## Computed band gap and density for crystals that contain gallium

Using Quantum ESPRESSO and PBEsol, we obtained the band gap and density of 10 crystals that contain gallium, listed in the table that follows.

```json
[
  {"crystal": "ScGaP2O8", "structure": "P-4", "band gap (eV)": 5.04, "density (g/cm³)": 2.5},
  {"crystal": "GaPO4", "structure": "I-4", "band gap (eV)": 4.83, "density (g/cm³)": 3.1},
  {"crystal": "ScAl6GaN8", "structure": "F-43m", "band gap (eV)": 3.30, "density (g/cm³)": 3.6},
  {"crystal": "AlGa5N6", "structure": "P31m", "band gap (eV)": 2.26, "density (g/cm³)": 5.7},
  {"crystal": "Zn3AlGaN4", "structure": "Cc", "band gap (eV)": 0.92, "density (g/cm³)": 4.5},
  {"crystal": "Ga6As5P", "structure": "Cm", "band gap (eV)": 0.63, "density (g/cm³)": 5.1},
  {"crystal": "Sr3Ga2Se6", "structure": "I4/mmm", "band gap (eV)": 0.00, "density (g/cm³)": 4.9},
  {"crystal": "Ga8As7N", "structure": "P3m1", "band gap (eV)": 0.00, "density (g/cm³)": 5.4},
  {"crystal": "Ga4InSb3As2", "structure": "R3m", "band gap (eV)": 0.00, "density (g/cm³)": 5.5},
  {"crystal": "La2ZnGaNi8", "structure": "P-6m2", "band gap (eV)": 0.00, "density (g/cm³)": 8.5}
]
```

The 3 crystals that contain phosphorus have a mean band gap of 3.50 eV, compared with 0.93 eV for the rest. On the whole, the band gap falls as the density rises. Compare AlGa5N6 and Sr3Ga2Se6. AlGa5N6 has the higher density, 5.7 g/cm³ against 4.9 g/cm³, yet the band gap of AlGa5N6, at 2.26 eV, is larger than the 0.00 eV of Sr3Ga2Se6.